The table lists the minimum direct gap, electron affinity and ionisation energy of 11 films that contain zinc, calculated with LAK in VASP. These calculations use structures that had already been relaxed with r2SCAN.

\begin{tabular}{lrrrrr}
\hline
crystal & crystal structure & film & minimum direct gap (eV) & electron affinity (eV) & ionisation energy (eV) \\
\hline
Zn2AgBO4(100) & I-42m & 11.8 Å & 1.139 & 5.571 & 6.7 \\
ZnS(110) & zinc blende & 3.9 Å & 3.416 & 2.987 & 6.4 \\
MgZn2O3(010) & Imm2 & 19.4 Å & 2.233 & 4.169 & 6.4 \\
ZnHgS2(11-20) & R3m & 7.9 Å & 1.922 & 4.294 & 6.2 \\
ZnHgSeS(11-20) & P3m1 & 8.1 Å & 1.906 & 4.255 & 6.2 \\
ZnHgSe2(11-20) & P3m1 & 8.3 Å & 1.695 & 4.218 & 5.9 \\
ZnHgTeSe(11-20) & P3m1 & 4.3 Å & 2.247 & 3.555 & 5.8 \\
ZnO(110) & rock salt & 9.1 Å & 0.542 & 4.823 & 5.4 \\
ZnBeHgTe3(010) & Cm & 8.5 Å & 1.984 & 3.338 & 5.3 \\
Mg5ZnO6(010) & Cmmm & 12.7 Å & 4.115 & 1.631 & 4.6 \\
CaZn2P2(11-20) & P-3m1 & 8.0 Å & 1.844 & 2.688 & 4.5 \\
\hline
\end{tabular}

The largest minimum direct gap belongs to Mg5ZnO6(010), at 4.115 eV. The smallest minimum direct gap belongs to ZnO(110), at 0.542 eV. Crystals with a larger electron affinity tend to have a smaller minimum direct gap, though not without exception. An exception can be seen in MgZn2O3(010) and CaZn2P2(11-20). With an electron affinity of 4.169 eV against 2.688 eV, MgZn2O3(010) has the larger electron affinity, and still its minimum direct gap is larger: 2.233 eV against 1.844 eV for CaZn2P2(11-20).